Elemental crystals: volume per atom and Fermi velocity

The table below lists the volume per atom and Fermi velocity of 7 elemental crystals. All values were calculated with PW91 in GPAW.

```
crystal  structure  volume per atom (Å³)  mean Fermi velocity (×10⁵ m/s)
Nb             bcc                  18.0                             5.5
W              hcp                  16.5                             5.1
Si        I4_1/amd                  15.5                            12.7
Ir             hcp                  14.6                             5.5
Ru             bcc                  14.2                             3.6
V              bcc                  13.5                             3.9
Ni             bcc                  11.0                             2.7
```

The highest Fermi velocity in this set belongs to Si (12.7 ×10⁵ m/s) and the lowest to Ni (2.7 ×10⁵ m/s). The volume per atom and the Fermi velocity move mostly in the same direction: a larger volume per atom usually goes with a higher Fermi velocity. Compare Nb with Si: although Nb has the larger volume per atom, 18.0 Å³ as opposed to 15.5 Å³, its Fermi velocity (5.5 ×10⁵ m/s) is lower than that of Si (12.7 ×10⁵ m/s).